**Table of surface energy and mean nearest-neighbour distance for films with (010) faces that contain antimony**

Recorded below are the surface energy and mean nearest-neighbour distance of 13 films with (010) faces that contain antimony. Every value was calculated with PET-MAD-S 1.6 using UPET 0.3.1.

| crystal | crystal structure | film | surface energy (J/m²) | mean nearest-neighbour distance (Å) |
|---|---|---|---|---|
| AlGaIn3Sb3N2(010) | Cm | 6.0 Å | 0.44 | 2.22 |
| Al6SbAsP4(010) | Cm | 17.9 Å | 0.97 | 2.39 |
| CuSbSe2(010) | Pnma | 8.1 Å | 0.25 | 2.42 |
| GaIn2SbAs2(010) | Imm2 | 13.1 Å | 0.58 | 2.56 |
| GaIn3Sb2As2(010) | Cm | 4.4 Å | 0.44 | 2.56 |
| RuSb2(010) | Pnnm | 13.3 Å | 1.26 | 2.61 |
| In3SbAsP(010) | Imm2 | 6.5 Å | 0.59 | 2.63 |
| GaAlSb2(010) | Cm | 11.0 Å | 0.62 | 2.65 |
| Al4GaSb5(010) | Imm2 | 10.9 Å | 0.66 | 2.66 |
| GaIn2Sb3(010) | Imm2 | 20.3 Å | 0.48 | 2.72 |
| GaIn4Sb5(010) | Cm | 9.3 Å | 0.47 | 2.75 |
| GeSnSb2Te5(010) | Cm | 9.3 Å | 0.22 | 2.86 |
| SrCaCd4Sb4(010) | C2/m | 9.4 Å | 0.57 | 2.93 |

Between surface energy and mean nearest-neighbour distance the table reveals no consistent trend. SrCaCd4Sb4(010) shows the largest mean nearest-neighbour distance in the table (2.93 Å), AlGaIn3Sb3N2(010) the smallest (2.22 Å).